Calculated maximum shift of a host atom and outward shift of the neighbours for mercury vacancies in crystals that contain sulfur

We calculated the maximum shift of a host atom and outward shift of the neighbours of 10 mercury vacancies in crystals that contain sulfur with Stillinger-Weber. The calculations were run in LAMMPS 22 Jul 2025, and the results are collected in the table below.

```
crystal,crystal structure,defect,max. shift of a host atom (Å),mean outward shift of neighbours (Å)
Hg6Te3Se2S,P3m1,"Hg vacancy (site 6 of 6), cell of 35 atoms",0.073,0.0
Hg2TeS,P-4m2,"Hg vacancy, −0.5% biaxial strain in the (001) plane, cell of 31 atoms",0.510,-0.1
Hg5Te2S3,R3m,"Hg vacancy (site 5 of 5), cell of 29 atoms",0.455,-0.3
CdHg2S3,P3m1,"Hg vacancy (site 1 of 2), cell of 23 atoms",0.003,0.0
ZnCdHgS3,P3m1,"Hg vacancy (site 2 of 2), cell of 35 atoms",0.518,-0.5
HgS,zinc blende,"Hg vacancy, cell of 31 atoms",0.000,0.0
Zn3Hg2Se3S2,R3m,"Hg vacancy (next to 3 S and 1 Se), cell of 29 atoms",0.490,-0.4
ZnHgTeS,P3m1,"Hg vacancy, cell of 35 atoms",0.072,0.0
Zn2CdHgS4,R3m,"Hg vacancy, cell of 31 atoms",0.538,-0.5
Cd2HgS3,I-4m2,"Hg vacancy, +1% biaxial strain in the (001) plane, cell of 29 atoms",0.024,0.0
```

As a rule, crystals with a larger maximum shift of a host atom have a smaller outward shift of the neighbours, though the tendency is not strict. The Hg vacancy in Hg2TeS and the Hg vacancy in Hg5Te2S3 show an exception. The maximum shift of a host atom is larger for the Hg vacancy in Hg2TeS (0.510 Å, against 0.455 Å for the Hg vacancy in Hg5Te2S3), yet the outward shift of the neighbours of the Hg vacancy in Hg2TeS is larger: -0.1 Å against -0.3 Å. The largest maximum shift of a host atom in the table belongs to the Hg vacancy in Zn2CdHgS4 (0.538 Å). The smallest maximum shift of a host atom belongs to the Hg vacancy in HgS (0.000 Å).